### Calculated formation energy and volume per atom for crystals of space group P6_3/mmc

The formation energy and volume per atom of 15 crystals of space group P6_3/mmc are given in the table. All of them were obtained from calculations with AM05 in SIESTA.

```
crystal  formation energy (eV/atom)  volume per atom (Å³)
AlN                           -1.41                 9.832
WMoN2                         -0.69                 9.902
InNi2                          0.02                13.434
ZrRu2                         -0.36                16.045
YN                            -1.87                16.907
CaCuP                         -0.87                18.079
NaBeAs                        -0.33                18.371
NbP                           -0.58                18.912
CaCuAs                        -0.80                19.628
Mg2PtSn                       -0.52                19.641
VPbS2                         -0.80                19.741
Sc2Al                         -0.35                20.815
NbPbS2                        -0.97                21.509
CaCuSb                        -0.64                22.801
Ba3LiN                        -0.41                37.668
```

If you sort the crystals by volume per atom, the formation energy jumps around without any clear trend. The formation energy ranges from -1.87 eV/atom for YN up to 0.02 eV/atom for InNi2. Among the 4 crystals that contain nitrogen, the formation energy averages -1.09 eV/atom, while the other crystals average -0.56 eV/atom.